**Minimum direct gaps for crystals of space group I-4**

Calculations with PBE0@PBE in GPAW supplied the minimum direct gaps shown here for 16 crystals of space group I-4. Before the calculations, each structure was relaxed with PBEsol. Unlike the other columns, the mean atomic mass comes directly from the formula, not from calculation.

```
crystal	mean atomic mass (u)	minimum direct gap (eV)
AlPO4	20	8.33
Si4SnC5	29	3.63
YAl2InN4	39	4.05
Ga4SbAsP2	67	2.06
AlGa4As5	68	2.14
In2CdSe4	94	2.34
GaInB2N4	33	4.73
HfSi5N8	31	5.56
GaIn2BAs4	76	1.69
Si4GeC5	25	3.62
LiIn2AgSe4	83	2.38
Zr2HfSiO8	43	7.08
ZrSnSe4	88	2.66
Si4PbC5	38	3.96
SiSnS4	46	4.01
BAsO4	25	7.48
```

At 8.33 eV, the minimum direct gap of AlPO4 is the largest listed. GaIn2BAs4 sits at the other end with 1.69 eV. Across the table, mean atomic mass mostly falls as minimum direct gap increases, so a larger minimum direct gap tends to mean a lower mean atomic mass. For Zr2HfSiO8 (minimum direct gap 7.08 eV, mean atomic mass 43 u) and Si4GeC5 (minimum direct gap 3.62 eV, mean atomic mass 25 u), the tendency fails: the larger minimum direct gap belongs to Zr2HfSiO8, yet its mean atomic mass is higher. Averaged over the 3 crystals that contain oxygen, the minimum direct gap is 7.63 eV. For the rest, it is 3.29 eV. Along the series Si4GeC5 3.62 eV, Si4SnC5 3.63 eV, Si4PbC5 3.96 eV, only one element changes, moving down its group, and the minimum direct gap rises at each step.